Below are 9 crystals of space group F-43m with their minimum optical phonon frequency and volume per atom. All values were calculated with SevenNet-l3i5 in SevenNet 0.13.0.

| crystal | min. optical phonon at Γ (cm⁻¹) | volume per atom (Å³) |
|---|---|---|
| Li2GaPt | 123.69 | 13.96 |
| MgSc4ZnO8 | 114.72 | 12.22 |
| Li2GaAu | 97.10 | 15.44 |
| BaSrTiNbO6 | 77.88 | 13.36 |
| CsRbTiCl6 | 31.82 | 31.46 |
| TiCo4Mo | -33.23 | 12.23 |
| TlIO4 | -122.76 | 24.42 |
| KCaZrTaO6 | -164.32 | 13.78 |
| SiCO4 | -195.44 | 13.49 |

The volume per atom is largest for CsRbTiCl6, at 31.46 Å³, and smallest for MgSc4ZnO8, at 12.22 Å³. As far as this table goes, knowing the minimum optical phonon frequency of a crystal tells you little about its volume per atom.

In the table, a negative phonon frequency stands for an imaginary one, which means the structure isn't stable in this form.